### Density of states near the Fermi level and substitution energy calculated for point defects in crystals that contain gold

For 9 point defects in crystals that contain gold, the density of states near the Fermi level and substitution energy were obtained from r2SCAN calculations carried out in the unnamed code, and the results are compiled below.

```json
[
  {"crystal": "LaAu", "crystal structure": "Cmcm", "defect": "Ag-doped, −0.5% biaxial strain in the (001) plane, cell of 24 atoms", "DOS within 0.4 eV of the Fermi level (states/eV per atom)": 0.740, "substitution energy (eV)": 1.278},
  {"crystal": "NaAu2", "crystal structure": "cubic Laves", "defect": "Cd-doped, cell of 24 atoms", "DOS within 0.4 eV of the Fermi level (states/eV per atom)": 0.243, "substitution energy (eV)": 0.680},
  {"crystal": "Ni4CuAuSn2", "crystal structure": "R-3m", "defect": "Cd-doped, cell of 32 atoms", "DOS within 0.4 eV of the Fermi level (states/eV per atom)": 0.545, "substitution energy (eV)": 0.543},
  {"crystal": "Ba3Zn2Au2P4", "crystal structure": "P-3m1", "defect": "Ga-doped, cell of 44 atoms", "DOS within 0.4 eV of the Fermi level (states/eV per atom)": 0.206, "substitution energy (eV)": 0.482},
  {"crystal": "CuAu2Sn3", "crystal structure": "P-3m1", "defect": "As-doped, cell of 36 atoms", "DOS within 0.4 eV of the Fermi level (states/eV per atom)": 0.328, "substitution energy (eV)": 0.481},
  {"crystal": "MgAlAu2", "crystal structure": "P6_3/mmc", "defect": "Zn-doped, cell of 32 atoms", "DOS within 0.4 eV of the Fermi level (states/eV per atom)": 0.212, "substitution energy (eV)": 0.365},
  {"crystal": "Ag6Au7", "crystal structure": "R-3m", "defect": "Pb-doped, cell of 52 atoms", "DOS within 0.4 eV of the Fermi level (states/eV per atom)": 0.260, "substitution energy (eV)": 0.016},
  {"crystal": "AgAu3", "crystal structure": "Cu3Au type", "defect": "Pd-doped, cell of 32 atoms", "DOS within 0.4 eV of the Fermi level (states/eV per atom)": 0.269, "substitution energy (eV)": -0.142},
  {"crystal": "LaNiAuSn2", "crystal structure": "Cmme", "defect": "As-doped, cell of 30 atoms", "DOS within 0.4 eV of the Fermi level (states/eV per atom)": 0.397, "substitution energy (eV)": -0.285}
]
```

The upper end of the density of states near the Fermi level range is occupied by Ag-doped LaAu (0.740 states/eV per atom) and the lower end by Ga-doped Ba3Zn2Au2P4 (0.206 states/eV per atom). A clear connection between substitution energy and density of states near the Fermi level cannot be established from these data.

The defect energies are calculated for neutral defects, with atoms exchanged with the pure elements.